Here you find 8 point defects in crystals that contain copper with their change in volume per atom and density of states near the Fermi level, each calculated with PBEsol in the unnamed plane-wave code.

```
crystal     crystal structure                                           defect  change in volume (%)  DOS within 0.4 eV of the Fermi level (states/eV per atom)
Cu2GeS3                  Imm2                       Sb-doped, cell of 30 atoms                  2.75                                                        0.2
CuAg5Sn2                   Pm  10% Au, +0.8% biaxial strain in the (001) plane                  0.08                                                        0.3
CuAu                   P4/mmm                       Cd-doped, cell of 32 atoms                  0.40                                                        0.3
TlCu2Te2               I4/mmm                                           10% Ni                 -0.87                                                        0.4
Al2Cu                  I4/mcm                                         12.5% Ta                  3.91                                                        0.4
Cu3Sn                P6_3/mmc                                         8.33% Co                 -1.26                                                        0.4
NiCu2SnSe4                I-4                       Ga-doped, cell of 32 atoms                 -1.57                                                        0.6
YMgCu                   P-62m                                         16.7% Lu                 -0.88                                                        0.8
```

The density of states near the Fermi level ranges from 0.2 states/eV per atom for Sb-doped Cu2GeS3 up to 0.8 states/eV per atom for YMgCu with 16.7% Lu. You can see a tendency for the change in volume per atom to be smaller where the density of states near the Fermi level is higher. Al2Cu with 12.5% Ta does not fit this tendency: its density of states near the Fermi level is higher than that of CuAg5Sn2 with 10% Au (0.4 states/eV per atom against 0.3 states/eV per atom), yet its change in volume per atom is larger, 3.91 % against 0.08 %.